## Gap between filled and empty levels and maximum atomic spin moment of point defects in crystals that contain silicon

Here are 8 point defects in crystals that contain silicon. The gap between filled and empty levels and maximum atomic spin moment in each row come from HSEsol calculations run in the unnamed code. The crystal structures were relaxed beforehand with r2SCAN, a different method from the one used here.

```
crystal,crystal structure,defect,gap between filled and empty levels (eV),max. spin moment of an atom (μB)
Si2GeO6,C2,"Cu interstitial, cell of 37 atoms",1.9,0.250
YScSi2O7,C2,"Al-doped, cell of 33 atoms",1.6,0.624
ScInSi2O7,C2,"In interstitial, cell of 34 atoms",1.1,0.075
SiGeSnN4,P2_1/m,16.7% B,1.0,0.464
Si3N4,P6_3/m,"Si vacancy, cell of 41 atoms",0.7,0.684
TiSiC2,Cm,"P-doped, cell of 40 atoms",0.6,0.113
Si4SnC5,I-4m2,"C vacancy (site 1 of 3), cell of 49 atoms",0.4,0.071
ZrHfSi2O8,I-4m2,"Si vacancy (site 2 of 2), cell of 35 atoms",0.3,0.873
```

In this table the gap between filled and empty levels and the maximum atomic spin moment show no clear relation. Mean gap between filled and empty levels: 1.2 eV for the 4 crystals that contain oxygen, 0.7 eV for all others. The gap between filled and empty levels ranges from 0.3 eV for the Si vacancy in ZrHfSi2O8 up to 1.9 eV for the Cu interstitial in Si2GeO6.